The table lists the Debye temperature and volume per atom of 19 crystals of four elements, calculated with PET-OMAD-S in UPET 0.3.1.

```
crystal              elastic Debye temperature (K)  volume per atom (Å³)
Hf6Al2CN (C2/m)                             343.65                16.701
Si3Ge5SnPb (Cm)                             275.78                24.292
Ta3Nb3P2N4 (P1)                             505.91                12.443
ScAuTeS (Pmm2)                              233.65                22.013
AlInSbP (Pmm2)                              264.00                26.897
Mg2PbSe2S (Cmc2_1)                          134.95                27.974
Lu2VPO8 (I-4m2)                             409.69                12.208
GaIn2As2P (P3m1)                            261.99                25.451
CsK3Pd2Cl8 (Fmmm)                           169.03                30.489
ZrTi4Nb3N8 (R3m)                            694.42                10.063
Zn4TeSe2S (P3m1)                            262.63                22.921
Nb2Ru3MoSi3 (Amm2)                          484.23                14.217
MgHg2SeS2 (I-4m2)                           179.25                25.378
ZrHf2C2N (I4mm)                             550.20                12.097
V4AgBiO12 (P-1)                             322.31                14.874
NaSc2HgTe4 (P4/mmm)                         208.75                26.431
AlGaAg2S4 (I-4)                             256.30                20.816
MgCd2Te2Se (P3m1)                           169.49                31.649
ZrTiWSi6 (P2)                               563.73                14.361
```

Of all entries, ZrTi4Nb3N8 has the highest Debye temperature, at 694.42 K, and Mg2PbSe2S the lowest, at 134.95 K. The tendency is clear but not strict: a larger volume per atom usually means a lower Debye temperature. AlInSbP and ScAuTeS do not fit. The volume per atom is larger for AlInSbP (26.897 Å³ against 22.013 Å³), while the Debye temperature of AlInSbP is higher (264.00 K against 233.65 K). The mean Debye temperature is 602.78 K among the 3 crystals that contain zirconium and 280.10 K among the rest.